### Table of volume per atom, bulk modulus, longitudinal speed of sound and Poisson's ratio for crystals that contain germanium

This table collects volume per atom, bulk modulus, longitudinal speed of sound and Poisson's ratio for 19 crystals that contain germanium, all obtained from PET-MAD-S 1.6 calculations in UPET 0.3.1.

```
crystal	structure	volume per atom (Å³)	bulk modulus (GPa)	longitudinal speed of sound (km/s)	Poisson's ratio
Ge7Pb3	Cm	28.053	48	3.44	0.29
SiGe4SnPb2	Amm2	28.423	52	3.67	0.30
LiAgGeS3	P2_1	21.394	42	4.13	0.34
Ge2Sn3C	Cm	24.010	65	4.28	0.28
Zn2GeSnAs4	I-4	23.934	61	4.49	0.25
PdPt3Si3Ge	Pm	15.365	157	4.51	0.34
V3GeTe5Se	Fmm2	21.045	85	4.52	0.25
Ge2SeS	R-3m	21.152	57	4.57	0.24
Ge3SeS2	P-3m1	20.735	57	4.67	0.24
RuWGe2	Heusler	14.341	196	4.80	0.34
TaRuGe	P4/nmm	16.024	179	5.00	0.27
TiWSiGe	Pmm2	15.127	148	5.06	0.31
SiGe	zinc blende	21.412	78	6.01	0.25
Si21Ge2Sn	Cmm2	22.084	77	7.05	0.27
SiGe3Sn2N8	C2	12.114	185	7.22	0.29
MgGeN2	P3m1	11.956	137	7.57	0.25
Li8GeO6	P6_3cm	9.211	81	7.62	0.22
Ge5SnN8	F-43m	10.441	222	7.80	0.24
V2Si3Ge	Amm2	12.845	167	7.89	0.18
```

V2Si3Ge has the highest longitudinal speed of sound in the table, 7.89 km/s, and Ge7Pb3 the lowest, 3.44 km/s. Sorting by volume per atom shows a tendency: a larger volume per atom is usually paired with a lower longitudinal speed of sound. One exception is Si21Ge2Sn against PdPt3Si3Ge: Si21Ge2Sn has the larger volume per atom (22.084 Å³ against 15.365 Å³), yet its longitudinal speed of sound is higher (7.05 km/s against 4.51 km/s). The 3 crystals that contain nitrogen have a mean longitudinal speed of sound of 7.53 km/s. The others average 5.11 km/s.